## A data brief on crystals that contain zinc: volume per atom and elastic constant C33

The table below gives the volume per atom and elastic constant C33 of 12 crystals that contain zinc, calculated with PET-OMAD-S in UPET.

\begin{tabular}{lrr}
\hline
crystal & volume per atom (Å³) & C33 (GPa) \\
\hline
ZnGeO3 (R-3) & 9.91 & 254 \\
LiZn2 (P6/mmm) & 14.27 & 115 \\
SrZn5 (P6/mmm) & 17.77 & 127 \\
HfZnCu2S4 (I-4) & 19.20 & 101 \\
MgZnSe2 (P4/mmm) & 19.29 & 129 \\
Mg3ZnHg2S6 (P3m1) & 22.87 & 94 \\
Zn5CdSe6 (P3m1) & 23.28 & 117 \\
Zn2Cd3Se2S3 (R3m) & 23.77 & 105 \\
ZnCdSe2 (P-4m2) & 25.13 & 75 \\
MgZn2TeSe2 (P3m1) & 25.58 & 88 \\
ZnCd2TeS2 (P3m1) & 25.71 & 102 \\
K4ZnAs2 (R-3m) & 35.51 & 38 \\
\hline
\end{tabular}

Among these crystals, ZnGeO3 has the highest elastic constant C33 (254 GPa) and K4ZnAs2 the lowest (38 GPa). On the whole, the elastic constant C33 and the volume per atom move in opposite directions: a higher elastic constant C33 mostly goes with a smaller volume per atom. The trend does not hold for MgZnSe2 and LiZn2. Although MgZnSe2 has a higher elastic constant C33 (129 GPa versus 115 GPa), its volume per atom is larger, at 19.29 Å³ compared with 14.27 Å³.